**Crystals that contain copper: calculated density and volume per atom**

The density and volume per atom shown here for 8 crystals that contain copper were obtained by calculation, with HSEsol as the method and the unnamed code as the program.

```
crystal,structure,density (g/cm³),volume per atom (Å³)
Ti3Co2Cu,P4/mmm,6.99,12.87
Cu5Au5Sn2,P2,13.77,15.47
Cu2AgSn3,R-3c,8.32,19.67
CuGe2As3,Cc,5.61,21.40
CuAg2Sn3,R-3c,8.36,21.05
Cu3As,ReO3 type,4.74,23.25
CuAg5Sn6,R-3,8.37,21.74
GaCuS2,I-42d,4.47,18.31
```

In this set, the density does not follow the volume per atom in any recognisable way. Density is the mean atomic mass divided by the volume per atom. With the mass in u and the volume in Å³, multiplying by 1.6605 gives the density in g/cm³.